# Formation energy, volume per atom and density of crystals that contain phosphorus

Calculated values only: formation energy, volume per atom and density of 8 crystals that contain phosphorus, obtained with SevenNet 0.13.0 at the SevenNet-l3i5+D3(BJ) level. Mean atomic mass follows from the chemical formula alone and is given for comparison.

```
crystal           formation energy (eV/atom)  mean atomic mass (u)  volume per atom (Å³)  density (g/cm³)
Ga4SbAs4P (Cm)                        -0.174                 73.13                  23.7              5.1
PBr3 (P6_3)                           -0.575                 67.67                  33.7              3.3
Ag3PS4 (Pmn2_1)                       -0.239                 60.35                  21.1              4.8
In2PO5 (P-1)                          -1.914                 42.58                  12.7              5.5
GaAlP2 (R3m)                          -0.504                 39.66                  20.1              3.3
Sc2AsPO8 (I-4m2)                      -2.628                 26.98                  11.2              4.0
LiPO3 (R-3c)                          -2.102                 17.18                  10.5              2.7
LiBeP (P4/nmm)                        -0.629                 15.64                  12.4              2.1
```

- Broadly, where the mean atomic mass is higher, the volume per atom is larger too.
- Not every pair fits. Ga4SbAs4P has 73.13 u for the mean atomic mass and PBr3 has 67.67 u, but the volume per atom of Ga4SbAs4P (23.7 Å³) is smaller than that of PBr3 (33.7 Å³).
- Mean volume per atom: 11.5 Å³ for the 3 crystals that contain oxygen, 22.2 Å³ for all others.
- The volume per atom ranges from 10.5 Å³ for LiPO3 to 33.7 Å³ for PBr3.